**Band gaps of crystals of space group R3 that contain oxygen, calculated values**

I calculated the band gaps of 11 crystals of space group R3 that contain oxygen with optB88-vdW in SIESTA. The results are in the table. The geometries come from a prior relaxation with PBE. Unlike the other columns, the mean atomic mass follows directly from the formula.

```json
[
  {"crystal": "ScAlGaInO6", "mean atomic mass (u)": 35.2, "band gap (eV)": 2.9},
  {"crystal": "Al2GaInO6", "mean atomic mass (u)": 33.5, "band gap (eV)": 2.9},
  {"crystal": "LiTa2HO6", "mean atomic mass (u)": 46.6, "band gap (eV)": 3.3},
  {"crystal": "Ga3InO6", "mean atomic mass (u)": 42.0, "band gap (eV)": 1.7},
  {"crystal": "Zn2SiSnO6", "mean atomic mass (u)": 37.4, "band gap (eV)": 2.2},
  {"crystal": "Y3TiO6", "mean atomic mass (u)": 41.1, "band gap (eV)": 0.0},
  {"crystal": "NaLiNb2O6", "mean atomic mass (u)": 31.2, "band gap (eV)": 3.2},
  {"crystal": "YTi3O6", "mean atomic mass (u)": 32.9, "band gap (eV)": 0.0},
  {"crystal": "NaLiTaNbO6", "mean atomic mass (u)": 40.0, "band gap (eV)": 3.1},
  {"crystal": "ScGaIn2O6", "mean atomic mass (u)": 44.0, "band gap (eV)": 2.2},
  {"crystal": "Sc3InO6", "mean atomic mass (u)": 34.6, "band gap (eV)": 3.8}
]
```

In this table the mean atomic mass and the band gap show no clear relation.